Results for the volume per atom, transverse speed of sound and shear modulus of crystals of space group C2/m

Calculations with PET-MAD-S 1.6 in UPET gave the volume per atom, transverse speed of sound and shear modulus for 12 crystals of space group C2/m, which are tabulated below.

```json
[
  {"crystal": "Ta3V2C5", "volume per atom (Å³)": 10.326, "transverse speed of sound (km/s)": 3.6, "shear modulus (GPa)": 149.45},
  {"crystal": "Sc4AlN5", "volume per atom (Å³)": 10.700, "transverse speed of sound (km/s)": 6.2, "shear modulus (GPa)": 164.39},
  {"crystal": "Sc5AlN6", "volume per atom (Å³)": 10.804, "transverse speed of sound (km/s)": 6.2, "shear modulus (GPa)": 167.38},
  {"crystal": "Nb3CN2", "volume per atom (Å³)": 10.999, "transverse speed of sound (km/s)": 4.0, "shear modulus (GPa)": 125.24},
  {"crystal": "SiGePb2O8", "volume per atom (Å³)": 11.190, "transverse speed of sound (km/s)": 3.2, "shear modulus (GPa)": 80.88},
  {"crystal": "Sc2AlIn3N6", "volume per atom (Å³)": 11.416, "transverse speed of sound (km/s)": 4.3, "shear modulus (GPa)": 121.22},
  {"crystal": "TiTa3C2", "volume per atom (Å³)": 13.636, "transverse speed of sound (km/s)": 3.0, "shear modulus (GPa)": 115.95},
  {"crystal": "Ta2I", "volume per atom (Å³)": 21.435, "transverse speed of sound (km/s)": 2.1, "shear modulus (GPa)": 57.93},
  {"crystal": "InCuTe2", "volume per atom (Å³)": 24.789, "transverse speed of sound (km/s)": 1.6, "shear modulus (GPa)": 18.57},
  {"crystal": "Sn6Te3Se2S", "volume per atom (Å³)": 29.402, "transverse speed of sound (km/s)": 1.9, "shear modulus (GPa)": 22.86},
  {"crystal": "Pb6Te3Se2S", "volume per atom (Å³)": 31.817, "transverse speed of sound (km/s)": 1.7, "shear modulus (GPa)": 21.70},
  {"crystal": "SnPb3Te4", "volume per atom (Å³)": 34.493, "transverse speed of sound (km/s)": 1.6, "shear modulus (GPa)": 20.49}
]
```

A higher shear modulus was, as a rule, accompanied by a smaller volume per atom. The comparison of Sc5AlN6 with Ta3V2C5 ran counter to this: a shear modulus of 167.38 GPa against 149.45 GPa came with a volume per atom of 10.804 Å³ against 10.326 Å³, so the volume per atom of Sc5AlN6 was larger. The calculations placed SnPb3Te4 at the top of the range in volume per atom, with 34.493 Å³, and Ta3V2C5 at the bottom, with 10.326 Å³.

The calculations did not show that all of the crystals can be prepared. Some of them exist only on paper.